Here we gather the calculated defect formation energy, outward shift of the neighbours and maximum shift of a host atom of 8 point defects in crystals that contain magnesium. Every value was obtained with WC using SIESTA.

\begin{tabular}{lrrrrr}
\hline
crystal & crystal structure & defect & defect formation energy (eV) & mean outward shift of neighbours (Å) & max. shift of a host atom (Å) \\
\hline
Mg2ZnCdTe4 & Cm & Te vacancy (next to 3 Mg and 1 Zn), cell of 31 atoms & 3.2 & -0.2 & 0.79 \\
MgCd2S3 & P3m1 & S vacancy (next to 4 Cd), cell of 23 atoms & 3.2 & -0.4 & 0.73 \\
Mg3Zn2CdO6 & P3m1 & Mg vacancy (site 2 of 3), cell of 35 atoms & 9.0 & 0.2 & 0.29 \\
LiMg2Pt & R-3m & Mg-on-Pt antisite, +2\% biaxial strain in the (111) plane, cell of 32 atoms & 2.6 & 0.2 & 0.16 \\
MgZn2O3 & C2/m & Zn vacancy (site 2 of 2), cell of 23 atoms & 4.9 & 0.1 & 0.13 \\
MgZnO2 & P4/mmm & Mg-on-Zn antisite, −0.75\% biaxial strain in the (001) plane, cell of 32 atoms & -2.7 & 0.0 & 0.03 \\
MgCdTe2 & P3m1 & Cd-on-Mg antisite, cell of 36 atoms & 1.1 & 0.0 & 0.03 \\
Mg2Ge & antifluorite & Ge-on-Mg antisite, cell of 24 atoms & 0.7 & 0.0 & 0.01 \\
\hline
\end{tabular}

The Mg vacancy in Mg3Zn2CdO6 stands out with a defect formation energy of 9.0 eV, the highest in the table, while the defect formation energy of the Mg-on-Zn antisite in MgZnO2, at −2.7 eV, is the lowest. A general trend links the two properties, in that a larger maximum shift of a host atom usually comes with a higher defect formation energy. Compare the Te vacancy in Mg2ZnCdTe4 with the Mg vacancy in Mg3Zn2CdO6: the Te vacancy in Mg2ZnCdTe4 has the larger maximum shift of a host atom, 0.79 Å against 0.29 Å, while its defect formation energy of 3.2 eV is lower than the 9.0 eV of the Mg vacancy in Mg3Zn2CdO6. Throughout, the defects carry no charge, and their energies assume that atoms are exchanged with the pure elements.